### The mean nearest-neighbour distance and electron affinity of films with (11-20) faces from calculation

We calculated the mean nearest-neighbour distance and electron affinity of 10 films with (11-20) faces with PBE+D3(BJ), using SIESTA 5.4.2, and collected the results in the table below.

```
crystal	crystal structure	film	mean nearest-neighbour distance (Å)	electron affinity (eV)
RbLaCl4(11-20)	R-3m	5.1 Å	2.8513	2.5
AlInBiSb(11-20)	R3m	6.9 Å	2.7550	4.2
ZnCdTe2(11-20)	R3m	9.0 Å	2.6860	3.5
CdSe(11-20)	wurtzite	4.3 Å	2.6207	3.7
In2AsP(11-20)	R3m	6.4 Å	2.5943	4.3
MgCdSeS(11-20)	P3m1	8.3 Å	2.4841	3.8
Li3As(11-20)	P6/mmm	4.5 Å	2.4096	2.0
CdZnS2(11-20)	R3m	6.0 Å	2.3714	3.7
LuCuIN(11-20)	P3m1	3.7 Å	2.0675	2.1
MgSnN2(11-20)	R3m	5.1 Å	2.0286	4.7
```

The extremes of the electron affinity were 4.7 eV for MgSnN2(11-20) and 2.0 eV for Li3As(11-20). We found no systematic connection between the electron affinity and the mean nearest-neighbour distance here.